## Point defects in crystals that contain molybdenum: substitution energy, density of states near the Fermi level and change in volume per atom

Here are 7 point defects in crystals that contain molybdenum with their substitution energy, density of states near the Fermi level and change in volume per atom, all calculated with PBEsol in the unnamed code.

\begin{tabular}{lrrrrr}
\hline
crystal & crystal structure & defect & substitution energy (eV) & DOS within 0.4 eV of the Fermi level (states/eV per atom) & change in volume (\%) \\
\hline
MoN & P6\_3mc & In-doped, cell of 32 atoms & 3.95 & 0.408 & 1.8 \\
Ti4MoN5 & C2/m & C-doped, cell of 30 atoms & 1.36 & 0.398 & 0.4 \\
Al5Mo & P6\_322 & V-doped, cell of 36 atoms & 0.49 & 0.234 & -0.2 \\
GaMo2C & P6\_3/mmc & Si-doped, cell of 32 atoms & -0.11 & 0.569 & -0.4 \\
W4Mo & R-3m & V-doped, cell of 35 atoms & -0.45 & 0.504 & -0.4 \\
TaCo3Ni3Mo & Amm2 & Ti-doped, cell of 32 atoms & -0.35 & 0.794 & -0.6 \\
Ru6WMo & P-6m2 & Ni-doped, cell of 24 atoms & -0.10 & 0.907 & -0.8 \\
\hline
\end{tabular}

The change in volume per atom ranges from -0.8 % for Ni-doped Ru6WMo up to 1.8 % for In-doped MoN. As a rule, though not a strict one, a crystal with a larger change in volume per atom has a lower density of states near the Fermi level. In-doped MoN and V-doped Al5Mo go against this: In-doped MoN has the larger change in volume per atom (1.8 % against -0.2 %), yet its density of states near the Fermi level is higher, 0.408 states/eV per atom against 0.234 states/eV per atom.

These are neutral defects, and the energies count atoms as exchanged with the pure elements.